Below are the minimum direct gap and effective electron mass of 9 crystals that contain tin. The calculations used PW91 as implemented in GPAW. Structure relaxation was done separately, with PBE, before these runs.

```json
[
  {"crystal": "ZrTiSn2O6", "structure": "R3m", "minimum direct gap (eV)": 2.300, "electron mass (mₑ)": 1.4},
  {"crystal": "SnCO4", "structure": "Cc", "minimum direct gap (eV)": 1.808, "electron mass (mₑ)": 0.7},
  {"crystal": "BaLi2SnSe4", "structure": "I-42m", "minimum direct gap (eV)": 1.592, "electron mass (mₑ)": 0.5},
  {"crystal": "Sn2CO6", "structure": "C222", "minimum direct gap (eV)": 1.662, "electron mass (mₑ)": 0.4},
  {"crystal": "TiPt2SnS8", "structure": "C2/m", "minimum direct gap (eV)": 0.679, "electron mass (mₑ)": 0.4},
  {"crystal": "Si7SnC8", "structure": "P3m1", "minimum direct gap (eV)": 2.392, "electron mass (mₑ)": 0.4},
  {"crystal": "ZrSnPb2O6", "structure": "Fm-3m", "minimum direct gap (eV)": 2.467, "electron mass (mₑ)": 0.3},
  {"crystal": "MgCdSn2O6", "structure": "R3", "minimum direct gap (eV)": 1.714, "electron mass (mₑ)": 0.2},
  {"crystal": "ZnSnO3", "structure": "R3c", "minimum direct gap (eV)": 1.082, "electron mass (mₑ)": 0.2}
]
```

Knowing the minimum direct gap of a crystal in this table tells little about its effective electron mass. The minimum direct gap is largest for ZrSnPb2O6, at 2.467 eV, and smallest for TiPt2SnS8, at 0.679 eV.